### Calculated values: band gaps of crystals of space group I4_1md

The following 9 crystals of space group I4_1md are shown with band gaps. The calculations used WC and were run in GPAW. The geometries come from an earlier relaxation with r2SCAN. The mean atomic mass is fixed by the formula. It is not an output of the calculations.

| crystal | band gap (eV) | mean atomic mass (u) |
|---|---|---|
| TaAs | 0.00 | 128 |
| NbAs | 0.00 | 84 |
| WAs | 0.00 | 129 |
| In2Se3 | 1.31 | 93 |
| Ga2TeSe2 | 1.67 | 85 |
| Ga2Se3 | 1.72 | 75 |
| Ga2TeS2 | 2.06 | 66 |
| Al2Se3 | 2.50 | 58 |
| HfSiO4 | 3.29 | 45 |

The band gap drops at every step along Al2Se3 2.50 eV, Ga2Se3 1.72 eV, In2Se3 1.31 eV, where one element moves down its group. A larger band gap goes with a lower mean atomic mass in most cases here. An exception is In2Se3. It has a larger band gap than NbAs (1.31 eV and 0.00 eV), yet a higher mean atomic mass (93 u and 84 u). Averaged over the 3 crystals that contain arsenic, the band gap is 0.00 eV. For the others it is 2.09 eV.